Computed values for crystals of space group P-3m1 that contain iron: density, density of states near the Fermi level, net spin moment per atom and volume per atom

The following table gives calculated values for 6 crystals of space group P-3m1 that contain iron: the density, density of states near the Fermi level, net spin moment per atom and volume per atom, obtained with PBEsol in the unnamed plane-wave code.

| crystal | density (g/cm³) | DOS within 0.2 eV of the Fermi level (states/eV per atom) | net moment per atom (μB) | volume per atom (Å³) |
|---|---|---|---|---|
| Fe2N3 | 6.345 | 0.41 | 0.856 | 8.05 |
| LaYFe2O6 | 5.559 | 0.49 | 0.812 | 13.01 |
| Fe2Si | 7.443 | 0.57 | 0.666 | 10.39 |
| CrFeSe2 | 6.871 | 0.61 | 0.002 | 16.06 |
| CrFe2 | 8.347 | 1.00 | 1.209 | 10.85 |
| MnFe2 | 8.626 | 1.18 | 1.665 | 10.69 |

Crystals with a higher density of states near the Fermi level tend to have a higher density as well, though not without exception. An exception can be seen in LaYFe2O6 and Fe2N3. With a density of states near the Fermi level of 0.49 states/eV per atom against 0.41 states/eV per atom, LaYFe2O6 has the higher density of states near the Fermi level, and still its density is lower: 5.559 g/cm³ against 6.345 g/cm³ for Fe2N3. No crystal in the table has a density above that of MnFe2, which is 8.626 g/cm³, and none has one below that of LaYFe2O6, which is 5.559 g/cm³.